# Results for crystals of three elements: elastic constant C13, elastic constant C33 and Poisson's ratio

This page collects calculated elastic constant C13, elastic constant C33 and Poisson's ratio for 9 crystals of three elements. The calculations used PET-MAD-S 1.6 as implemented in UPET 0.3.1.

```
crystal   structure  C13 (GPa)  C33 (GPa)  Poisson's ratio
NaAuTe     P6_3/mmc      11.29         31            0.352
Cd5Te4Se        I-4      34.42         48            0.351
MgZnSe2        R-3m      41.70        130            0.307
Pb3SeS2       P-3m1      43.10         73            0.293
W3MoO12      P4/mmm      44.84        565            0.273
LuAgS2         R-3m      65.62        103            0.413
AlGa2N3       P-3m1      86.71        591            0.234
AlGa4N5        R-3m      91.83        571            0.240
YPd2Si2      I4/mmm     109.00        204            0.308
```

The highest Poisson's ratio in the table belongs to LuAgS2 (0.413), the lowest to AlGa2N3 (0.234). The elastic constant C33 and the Poisson's ratio tend to move in opposite directions: where the elastic constant C33 is higher, the Poisson's ratio is usually lower. LuAgS2 and Cd5Te4Se break the pattern. LuAgS2 has the higher elastic constant C33, 103 GPa to 48 GPa, but its Poisson's ratio is higher, 0.413 to 0.351.